Using LDA as implemented in Quantum ESPRESSO, we computed the density, formation energy and volume per atom of 11 crystals of space group Pmma. The table below summarizes these values. The column for mean atomic mass is derived from each formula and does not depend on the calculations.

```
crystal    density (g/cm³)  formation energy (eV/atom)  mean atomic mass (u)  volume per atom (Å³)
TiTaSi4              6.744                      -0.514                 56.86                 14.00
ZrHfTa2W2           15.127                      -0.073                166.55                 18.28
ZrTiPb2             10.760                      -0.109                138.37                 21.35
SiSn                 4.688                       0.145                 73.40                 26.00
HfTaSi4              8.721                      -0.495                 78.63                 14.97
MgCd                 5.801                      -0.143                 68.36                 19.57
ZrTaNb2W2           12.839                       0.018                137.61                 17.80
ZrHfNb2W2           12.488                      -0.046                137.20                 18.24
HfTi3Si4             6.249                      -0.594                 54.30                 14.43
ZrHfV2W2            12.428                      -0.102                123.21                 16.46
HfTa3Si4            11.215                      -0.349                104.21                 15.43
```

As a rule, though not without exceptions, a higher formation energy goes along with a larger volume per atom in this set. Compare ZrTaNb2W2 with ZrTiPb2. The formation energy is higher for ZrTaNb2W2 (0.018 eV/atom against -0.109 eV/atom), but the volume per atom of ZrTaNb2W2 is smaller (17.80 Å³ against 21.35 Å³). ZrHfNb2W2 and MgCd likewise do not follow the pattern: with a formation energy of -0.046 eV/atom, ZrHfNb2W2 lies above MgCd at -0.143 eV/atom, but the volume per atom of ZrHfNb2W2, 18.24 Å³, is smaller than the 19.57 Å³ found for MgCd.

With LDA, calculated volumes are usually a little smaller than measured ones, so the densities come out slightly high.